The 11 crystals of space group Imm2 in the table were treated with PBEsol in the unnamed code, and their bulk modulus, density of states near the Fermi level and Young's modulus are given as calculated.

```
crystal    bulk modulus (GPa)  DOS within 0.2 eV of the Fermi level (states/eV per atom)  Young's modulus (GPa)
Ga2SbAsP2               50.33                                                      0.156                   66.7
Ga3Bi2P                 51.27                                                      0.075                   69.5
AlGa2AsN2              128.50                                                      0.066                  178.4
Ti2VMoN2               212.83                                                      0.737                  257.7
ZrTiVN3                283.36                                                      0.552                  381.1
TiMo3N2                287.23                                                      0.382                  396.4
ZrHfTiN3               274.89                                                      0.383                  418.6
HfTaWC3                327.09                                                      0.329                  530.8
TaMoN2                 368.03                                                      0.339                  558.6
VMoN2                  371.72                                                      0.463                  602.1
WMo3C4                 382.06                                                      0.194                  652.6
```

The lowest bulk modulus, 50.33 GPa, belongs to Ga2SbAsP2, and the highest, 382.06 GPa, to WMo3C4. Ordered by bulk modulus, the crystals fall roughly into the same order of Young's modulus. The trend does not hold for ZrTiVN3 relative to ZrHfTiN3. The bulk modulus is higher for ZrTiVN3 (283.36 GPa) than for ZrHfTiN3 (274.89 GPa), while the Young's modulus is lower for ZrTiVN3 (381.1 GPa) than for ZrHfTiN3 (418.6 GPa).